**Calculated work function and energy above the bulk in sheets that contain selenium**

This table covers 10 sheets that contain selenium. For each crystal it gives work function and energy above the bulk, as calculated with rev-vdW-DF2 in VASP.

| crystal | form | work function (eV) | energy above the bulk (J/m²) |
|---|---|---|---|
| AlCuSe2 | 3 layers | 4.68 | 0.4 |
| VFe2Se4 | 2 layers | 4.96 | 0.4 |
| PtSe2 | 4 layers | 5.02 | 0.5 |
| ZrHfTe2Se2 | single layer | 5.10 | 0.3 |
| Zr2TiWSe8 | 2 layers | 5.29 | 0.4 |
| MnSeS | 2 layers | 5.53 | 0.4 |
| TaSnSe4 | 2 layers | 5.61 | 0.3 |
| TaMoSe4 | 2 layers | 5.66 | 0.4 |
| CuSe | 2 layers | 5.74 | 0.6 |
| ZrSnSe4 | 2 layers | 6.07 | 0.3 |

The work function ranges from 4.68 eV for AlCuSe2 to 6.07 eV for ZrSnSe4. No clear link between the work function and the energy above the bulk appears in these data.